We calculated the band gaps of 11 crystals that contain scandium with mTASK, running the calculations in VASP. The table gathers the results. The structures used here were relaxed beforehand with HSE06, another method. The mean atomic mass in the table is not a result of the calculations. It follows directly from the chemical formula.

| crystal | structure | mean atomic mass (u) | band gap (eV) |
|---|---|---|---|
| ScB3N4 | P-43m | 17 | 4.114 |
| LiScO2 | R-3m | 21 | 6.027 |
| ScAl3N4 | P-43m | 23 | 4.698 |
| Sc4AlInN6 | Cmmm | 34 | 1.318 |
| ScGa3N4 | P-43m | 39 | 3.462 |
| Sc2InN3 | I4/mmm | 41 | 1.437 |
| Sc3AlGa4As8 | Pm | 65 | 1.647 |
| ScAuO2 | R-3m | 68 | 2.763 |
| ScTaPb2O6 | Fm-3m | 74 | 4.167 |
| ScTaPb2O6 | P2_1/c | 74 | 4.056 |
| ScTaPb2O6 | I4/m | 74 | 3.900 |

- Scanning the band gap column, you will find the largest value for LiScO2, at 6.027 eV, and the smallest for Sc4AlInN6, at 1.318 eV.
- Knowing the mean atomic mass of a crystal in this table tells you little about its band gap.
- Splitting the table helps here. Crystals that contain oxygen, 5 in all, average 4.183 eV in band gap, and the rest average 2.779 eV.